## Screening crystals that contain cadmium by minimum direct gap and density

The table below lists the minimum direct gap and density of 11 crystals that contain cadmium, calculated with PBE+D3 in GPAW.

| crystal | structure | minimum direct gap (eV) | density (g/cm³) |
|---|---|---|---|
| CdTe | P6_422 | 0.35 | 6.5 |
| Cd2TeSe | P-4m2 | 0.51 | 5.7 |
| ZnCdTe2 | P3m1 | 0.78 | 5.7 |
| Zn2CdHgS4 | P3m1 | 0.79 | 5.3 |
| Cd2SeS | P-4m2 | 0.79 | 5.2 |
| ZnCdSeS | Pmm2 | 1.00 | 5.1 |
| MgCd2Te3 | P3m1 | 1.14 | 5.1 |
| BeCd2Te3 | P3m1 | 1.16 | 5.6 |
| CdS | wurtzite | 1.19 | 4.8 |
| CdHgI4 | P-4m2 | 1.56 | 5.5 |
| CdCl2 | R-3m | 3.64 | 4.0 |

The density ranges from 4.0 g/cm³ for CdCl2 to 6.5 g/cm³ for CdTe. On the whole, the higher the density, the smaller the minimum direct gap. The rule does not hold for every pair. Although CdHgI4 has the higher density (5.5 g/cm³, compared with 5.1 g/cm³ for ZnCdSeS), its minimum direct gap of 1.56 eV is larger than the 1.00 eV of ZnCdSeS.